Band gaps of crystals that contain selenium

Using the unnamed code with HSE06, we computed the band gaps of 10 crystals that contain selenium. The table gives the values. All calculations started from structures that had been relaxed with PBE. The column for mean atomic mass came from the formula alone, not from the calculations.

| crystal | band gap (eV) | mean atomic mass (u) |
|---|---|---|
| YbSe (rock salt) | 1.113 | 126.01 |
| ZnHgTeSe (R3m) | 0.506 | 118.14 |
| Cd2TeSe (P-4m2) | 1.262 | 107.85 |
| HfPtSe2S2 (Imm2) | 1.034 | 99.27 |
| Zn3Cd4HgSe8 (Cm) | 1.388 | 92.38 |
| MgZnCdHgSe4 (Aem2) | 1.537 | 89.82 |
| CoAuSe2C2 (Pc) | 0.000 | 72.98 |
| Na3SbSe4 (I-43m) | 1.864 | 63.33 |
| CaMnSe2 (I4_1/amd) | 2.572 | 63.24 |
| MgSe (rock salt) | 2.641 | 51.64 |

The largest band gap in the table was found for MgSe, at 2.641 eV. The smallest band gap was that of CoAuSe2C2, at 0.000 eV. The mean atomic mass and the band gap mostly moved in opposite directions: where the mean atomic mass was higher, the band gap was usually smaller. The trend did not hold for Cd2TeSe and CoAuSe2C2: Cd2TeSe had the higher mean atomic mass (107.85 u, against 72.98 u for CoAuSe2C2), but its band gap, 1.262 eV, was larger than that of CoAuSe2C2, 0.000 eV.